The density of states near the Fermi level and maximum atomic spin moment of 6 point defects in crystals that contain chromium appear in the table that follows. They come from calculations with r2SCAN, carried out in the unnamed plane-wave code. The crystal structures had been relaxed beforehand with PBEsol.

| crystal | crystal structure | defect | DOS within 0.4 eV of the Fermi level (states/eV per atom) | max. spin moment of an atom (μB) |
|---|---|---|---|---|
| Cr2GaAuO4 | C2/m | 12.5% Rh, −1% biaxial strain in the (001) plane | 0.12 | 2.36 |
| V3CrO8 | Cmmm | Sc-doped, cell of 24 atoms | 0.21 | 2.05 |
| Nb3CrS6 | P6_322 | Cr vacancy, cell of 39 atoms | 0.26 | 2.65 |
| Cr5P4I4 | P3m1 | I-on-Cr antisite (site 3 of 3), cell of 26 atoms | 0.28 | 3.29 |
| CrAu7 | Fm-3m | Au vacancy (next to 12 Au), cell of 31 atoms | 0.30 | 3.91 |
| ThCr2Si2 | I4/mmm | Ta-doped, cell of 25 atoms | 0.55 | 2.69 |

At one end of the range of maximum atomic spin moments stands the Au vacancy in CrAu7, with 3.91 μB. At the other end is Sc-doped V3CrO8, with 2.05 μB. As a general tendency, where the density of states near the Fermi level is higher, the maximum atomic spin moment is larger too. Compare Sc-doped V3CrO8 with Cr2GaAuO4 with 12.5% Rh: Sc-doped V3CrO8 has the higher density of states near the Fermi level, 0.21 states/eV per atom as against 0.12 states/eV per atom, and yet its maximum atomic spin moment (2.05 μB) is smaller than that of Cr2GaAuO4 with 12.5% Rh (2.36 μB).